Crystals that contain sulfur: band gaps

The band gaps of 8 crystals that contain sulfur were calculated with PBEsol in FLEUR, and the results are collected in the following table. The calculations were performed on structures relaxed beforehand with PBE. The mean atomic mass listed in the table is obtained from the formula and does not depend on the calculations.

| crystal | mean atomic mass (u) | band gap (eV) |
|---|---|---|
| Cd2HgSe2S (I-4m2) | 103 | 0.000 |
| CdPbS2 (P3m1) | 96 | 1.168 |
| TaCuS2 (P6_3mc) | 77 | 0.000 |
| Cu3Bi2PS6 (P-3m1) | 69 | 0.000 |
| MgCd2S3 (I-4m2) | 58 | 1.515 |
| CaNiSO (Pmmm) | 37 | 0.000 |
| MgS (P6_3mc) | 28 | 3.221 |
| MgS (rock salt) | 28 | 2.679 |

Averaged over the 3 crystals that contain magnesium, the band gap is 2.472 eV. For the remaining crystals the mean is 0.234 eV. A larger band gap is, for most entries, accompanied by a lower mean atomic mass. One exception concerns CdPbS2 and CaNiSO. The band gap is larger for CdPbS2 (1.168 eV) than for CaNiSO (0.000 eV), whereas the mean atomic mass is higher for CdPbS2 (96 u) than for CaNiSO (37 u). Measured band gaps are usually larger than those calculated with PBEsol.